# A table of lattice parameter a and elastic constant C13 for crystals of space group R3

For 13 crystals of space group R3, we calculated the lattice parameter a and elastic constant C13 using LDA as implemented in the unnamed plane-wave code, and the results are collected here.

```
crystal         a (Å)  C13 (GPa)
NaTaNbCuO6      5.245        144
Si11Sn          6.687         37
YAl3O6          4.979        107
ScGaIn2O6       5.277        131
Si11C           6.347         41
KNaTaNbO6       5.540         85
AlGa2InO6       5.016        127
Sc2AlInO6       5.162        127
ScAlGa2S6       6.131         64
ScAl2GaO6       4.907        133
Na2Li2TaNb3O12  5.267         77
YScAl2O6        5.142        124
Si11Ge          6.603         39
```

NaTaNbCuO6 shows the highest elastic constant C13 in the table, at 144 GPa, while Si11Sn shows the lowest, at 37 GPa. The elastic constant C13 and the lattice parameter a broadly move in opposite directions: where the elastic constant C13 is higher, the lattice parameter a is mostly smaller. An exception appears for NaTaNbCuO6 and YAl3O6, where NaTaNbCuO6 has the higher elastic constant C13 (144 GPa against 107 GPa) but a larger lattice parameter a (5.245 Å against 4.979 Å). We see the same departure for ScGaIn2O6 compared with YScAl2O6. The elastic constant C13 is higher for ScGaIn2O6 (131 GPa against 124 GPa), yet the lattice parameter a is larger for ScGaIn2O6 (5.277 Å against 5.142 Å).